### Crystals of two elements: density of states near the Fermi level and Fermi velocity

Table entries give the density of states near the Fermi level and Fermi velocity for 9 crystals of two elements. These values come from PBEsol calculations carried out in Elk. Before these calculations, all structures were relaxed with r2SCAN. The mean atomic mass is not a calculated result. It follows directly from the chemical formula.

| crystal | structure | mean atomic mass (u) | DOS within 0.2 eV of the Fermi level (states/eV per atom) | mean Fermi velocity (×10⁵ m/s) |
|---|---|---|---|---|
| SiGe | I-4m2 | 50.36 | 0.4 | 13.12 |
| TlBi2 | P6/mmm | 207.45 | 0.5 | 10.35 |
| In2Rh | antifluorite | 110.85 | 0.5 | 8.37 |
| GeS | WC type | 52.34 | 0.3 | 6.77 |
| ReW3 | Immm | 184.43 | 0.7 | 6.16 |
| ScAl2 | P6/mmm | 32.97 | 0.4 | 5.37 |
| VRh3 | Cu3Au type | 89.92 | 0.6 | 4.84 |
| V2H | C222 | 34.30 | 0.7 | 3.39 |
| LaCd | CsCl type | 125.66 | 1.4 | 2.98 |

Where the density of states near the Fermi level is higher, the Fermi velocity is mostly lower. The tendency does not hold for TlBi2 and GeS. Of the two, TlBi2 has the higher density of states near the Fermi level, at 0.5 states/eV per atom compared with 0.3 states/eV per atom. Its Fermi velocity, however, is higher: 10.35 ×10⁵ m/s compared with 6.77 ×10⁵ m/s. The Fermi velocity ranges from 2.98 ×10⁵ m/s for LaCd to 13.12 ×10⁵ m/s for SiGe.